Computed distance to the site's neighbours, change in volume per atom and maximum gap near the Fermi level across point defects in crystals that contain selenium

Here we present distance to the site's neighbours, change in volume per atom and maximum gap near the Fermi level for 11 point defects in crystals that contain selenium, all calculated with GFN1-xTB in tblite.

\begin{tabular}{lrrrrr}
\hline
crystal & crystal structure & defect & mean distance to neighbours (Å) & change in volume (\%) & max. gap near the Fermi level (eV) \\
\hline
WMoSe3S & Pmn2\_1 & 8.33\% P & 2.502 & -1.929 & 0.65 \\
WMoSeS3 & P3m1 & Cl-doped, cell of 36 atoms & 2.635 & 0.762 & 1.08 \\
WSe2 & P6\_3/mmc & Bi-doped, −0.5\% biaxial strain in the (0001) plane, cell of 24 atoms & 2.854 & 1.468 & 0.44 \\
WSeS & R3m & Te-doped, cell of 36 atoms & 2.711 & 1.377 & 1.34 \\
WMoSe4 & P-6m2 & S-doped, cell of 24 atoms & 2.426 & -0.757 & 1.13 \\
WMoSe2S2 & P-6m2 & Cr-doped, cell of 24 atoms & 2.414 & -2.729 & 0.81 \\
W2Mo2SeS7 & Cm & Cl-doped, cell of 24 atoms & 2.729 & 1.310 & 0.33 \\
WMo2Se3S3 & Cm & 11.1\% P & 2.475 & -1.087 & 1.02 \\
MoSe2 & R3m & 4.17\% Cl, −0.75\% biaxial strain in the (0001) plane & 2.687 & 0.293 & 0.72 \\
W2Se3S & Cm & 25\% Nb & 2.502 & -2.774 & 0.76 \\
MoSeS & P-3m1 & Re-doped, −3\% biaxial strain in the (0001) plane, cell of 24 atoms & 2.515 & -0.926 & 0.48 \\
\hline
\end{tabular}

The distance to the site's neighbours and the change in volume per atom broadly rise together: where the distance to the site's neighbours is larger, the change in volume per atom is mostly larger. An exception appears for WMoSe3S with 8.33% P and S-doped WMoSe4, where WMoSe3S with 8.33% P has the larger distance to the site's neighbours (2.502 Å against 2.426 Å) but a smaller change in volume per atom (-1.929 % against -0.757 %).

For W2Se3S with 25% Nb and Re-doped MoSeS, the distance to the site's neighbours is almost the same (2.502 Å and 2.515 Å), while the change in volume per atom differs markedly (-2.774 % and -0.926 %). The 8 crystals that contain molybdenum have a mean distance to the site's neighbours of 2.548 Å, compared with 2.689 Å for the rest.